Minimum direct gaps for a set of crystals of space group Pmc2_1

For 6 crystals of space group Pmc2_1, we calculated the minimum direct gaps using GLLB-SC as implemented in GPAW 26.7.0, and the results are collected here. Structural relaxation was done separately, with PBE. Unlike the other columns, the mean atomic mass follows from the composition.

```
crystal,minimum direct gap (eV),mean atomic mass (u)
GaInN2,1.2,53.1
GaAlP2,2.6,39.7
Ga3AlN4,3.6,36.5
GaAlSb2,0.8,85.1
InAlN2,2.4,42.5
Ga2AsP,1.6,61.3
```

In this set, the minimum direct gap spans 0.8 eV (GaAlSb2) to 3.6 eV (Ga3AlN4). The mean atomic mass and the minimum direct gap broadly move in opposite directions: where the mean atomic mass is higher, the minimum direct gap is mostly smaller. The trend does not hold for Ga2AsP and GaInN2. Although Ga2AsP has the higher mean atomic mass (61.3 u versus 53.1 u), its minimum direct gap of 1.6 eV is larger than the 1.2 eV of GaInN2.